### Point defects in crystals that contain palladium, calculated distance to the site's neighbours and change in volume per atom

For 8 point defects in crystals that contain palladium, the table lists distance to the site's neighbours and change in volume per atom as calculated at the r2SCAN+D3(BJ)-ATM level in the unnamed plane-wave code.

| crystal | crystal structure | defect | mean distance to neighbours (Å) | change in volume (%) |
|---|---|---|---|---|
| CaPdBN | P4/nmm | O-doped, cell of 32 atoms | 1.38 | -0.463 |
| Cu2PdO4 | I4_1/a | P-doped, cell of 28 atoms | 2.21 | 2.900 |
| PdSeS | Pca2_1 | Sb-doped, cell of 24 atoms | 2.57 | -1.616 |
| Pd3P | Pnma | Te-doped, cell of 32 atoms | 2.61 | 2.872 |
| Ti2Pd | I4/mmm | 11.1% Pt | 2.72 | -0.108 |
| SrPd2As2 | P4/mmm | 25% In | 2.73 | 6.545 |
| Pd | fcc | Zr-doped, cell of 27 atoms | 2.76 | 1.180 |
| PdBi2 | I4/mmm | Sb-doped, −1.2% biaxial strain in the (001) plane, cell of 27 atoms | 3.37 | -0.237 |

For these crystals, distance to the site's neighbours and change in volume per atom appear unrelated. I find the largest value of distance to the site's neighbours for Sb-doped PdBi2, 3.37 Å, and the smallest for O-doped CaPdBN, 1.38 Å.